# Calculated densities of states near the Fermi level of crystals that contain phosphorus

For 17 crystals that contain phosphorus, the densities of states near the Fermi level were calculated with LDA in GPAW. The values are collected in the following table. All calculations start from structures relaxed beforehand with r2SCAN. The column with the mean atomic mass is derived from the formula and not from any calculation.

```
crystal       structure  mean atomic mass (u)  DOS within 0.2 eV of the Fermi level (states/eV per atom)
SrPt2BiP           I4mm                 143.5                                                      0.519
Au3PS4            I-42m                  93.8                                                      0.080
MoSbP            Cmc2_1                  82.9                                                      0.233
WP2                C2/m                  81.9                                                      0.294
SrSnP            P4/nmm                  79.1                                                      0.279
TaNb3AsP3            Cm                  78.4                                                      0.148
TaCr2WP4           Amm2                  74.1                                                      0.444
TaNbMo2P4          Pmm2                  73.7                                                      0.380
TaVMo2P4           Pmm2                  68.5                                                      0.460
ZnAgP      half-Heusler                  68.1                                                      0.099
SrCu2P2          I4/mmm                  55.3                                                      0.283
MoP2             Cmc2_1                  52.6                                                      0.176
Mn2P             I4/mcm                  46.9                                                      1.162
InBP2              P3m1                  46.9                                                      0.105
CaCuP          P6_3/mmc                  44.9                                                      0.161
VP2                C2/m                  37.6                                                      0.167
AlBPN            Pmc2_1                  20.7                                                      0.202
```

Knowing the mean atomic mass of a crystal in this table gives no clear indication of its density of states near the Fermi level. With 1.162 states/eV per atom, the density of states near the Fermi level of Mn2P is the highest in the table. That of Au3PS4, 0.080 states/eV per atom, is the lowest.